## Calculated work function and surface energy for films with (100) faces

For 8 films with (100) faces we now have work function and surface energy, calculated at the LDA level in Quantum ESPRESSO 7.5. They are all in the table.

| crystal | crystal structure | film | work function (eV) | surface energy (J/m²) |
|---|---|---|---|---|
| Au(100) | I4/mmm | 5.1 Å | 5.22 | 1.55 |
| Al2Cu(100) | I4/mcm | 5.9 Å | 4.72 | 1.54 |
| WMoSi4(100) | C2/m | 15.6 Å | 4.62 | 2.79 |
| Al2W(100) | Cmmm | 3.7 Å | 4.62 | 2.01 |
| Ta2NbAl9(100) | C2/m | 8.5 Å | 4.40 | 2.53 |
| TaAl2Ni(100) | I-4m2 | 7.5 Å | 4.32 | 2.10 |
| Sn(100) | I4_1/amd | 11.6 Å | 4.30 | 0.58 |
| LiZrSiP(100) | P4/nmm | 7.1 Å | 4.24 | 2.12 |

We see no clear connection between work function and surface energy for these crystals. Of all crystals in the table, WMoSi4(100) has the highest surface energy (2.79 J/m²) and Sn(100) the lowest surface energy (0.58 J/m²). TaAl2Ni(100) and Sn(100) sit side by side in work function, at 4.32 eV and 4.30 eV, but come apart in surface energy, at 2.10 J/m² and 0.58 J/m².